We report here the surface energy, mean nearest-neighbour distance, work function and density of states near the Fermi level of 13 films with (001) faces, as calculated at the PBEsol level in VASP 6.6.1.

```
crystal          crystal structure    film  surface energy (J/m²)  mean nearest-neighbour distance (Å)  work function (eV)  DOS within 0.2 eV of the Fermi level (states/eV per atom)
ScBN2(001)                    C2/m   9.8 Å                   0.27                               1.6918               4.741                                                        0.1
WO2(001)                    rutile   5.3 Å                   1.55                               1.9069               3.776                                                        0.2
NiCu6(001)                    C2/m  15.0 Å                   1.93                               2.4745               4.623                                                        0.4
ZrN(001)                 rock salt   9.1 Å                   1.66                               2.2025               2.196                                                        0.4
MgNiTe4(001)                P2_1/c  10.0 Å                   0.30                               2.5953               4.566                                                        0.4
In(001)                      I-43d   5.6 Å                   0.52                               3.0307               4.012                                                        0.5
YSe(001)                 rock salt  11.4 Å                   0.52                               2.8431               2.925                                                        0.5
TaNi3(001)                    Pmmn   9.0 Å                   2.88                               2.4646               4.460                                                        0.6
MnAl2FeSn2(001)              P-4m2   6.0 Å                   1.02                               2.5795               4.667                                                        0.8
ZrPt(001)                     Cmcm   6.4 Å                   2.14                               2.6827               4.069                                                        0.9
CoPt(001)                     P2/m  12.9 Å                   2.07                               2.5381               5.421                                                        1.1
Co(001)                        fcc  20.8 Å                   2.92                               2.4295               4.778                                                        1.2
Ru(001)                        fcc   3.8 Å                   3.36                               2.4964               4.852                                                        1.9
```

Ru(001) shows the highest surface energy (3.36 J/m²) and ScBN2(001) the lowest (0.27 J/m²). In general, the density of states near the Fermi level tends to be higher where the surface energy is higher. NiCu6(001) and MnAl2FeSn2(001) depart from this pattern: with 1.93 J/m² against 1.02 J/m², NiCu6(001) has the higher surface energy, yet its density of states near the Fermi level of 0.4 states/eV per atom is lower than the 0.8 states/eV per atom found for MnAl2FeSn2(001).